Band gap and effective electron mass of crystals of four elements

This entry gives band gap and effective electron mass for 8 crystals of four elements. The values come from PBE+D3(BJ) calculations in CP2K. The column for mean atomic mass is not computed. It is taken from the chemical formula.

| crystal | structure | band gap (eV) | mean atomic mass (u) | electron mass (mₑ) |
|---|---|---|---|---|
| HgPbTeSe | R3m | 0.371 | 154 | 0.079 |
| SrSn2PbO6 | Pmm2 | 0.905 | 63 | 0.222 |
| SrCuBiSe3 | Cmcm | 1.284 | 100 | 0.250 |
| Ga2InB2N5 | I-4m2 | 1.563 | 35 | 0.262 |
| Sb2SeSI2 | P2_1/m | 1.347 | 101 | 0.353 |
| MgPb5Te3Se3 | P3m1 | 0.612 | 140 | 0.355 |
| Na2La2SeO3 | Imm2 | 2.368 | 56 | 0.383 |
| LuAgNF | R3m | 0.577 | 79 | 0.415 |

For band gap, the top value is 2.368 eV, for Na2La2SeO3. The bottom value is 0.371 eV, for HgPbTeSe. There is a tendency here. Crystals with a larger band gap usually have a lower mean atomic mass.

An example that breaks the trend is Sb2SeSI2, whose band gap of 1.347 eV is larger than the 0.905 eV of SrSn2PbO6, but whose mean atomic mass of 101 u is higher than the 63 u of SrSn2PbO6. The 3 crystals that contain lead have a mean band gap of 0.629 eV. The others have a mean band gap of 1.428 eV. With PBE+D3(BJ), calculated band gaps tend to be smaller than measured.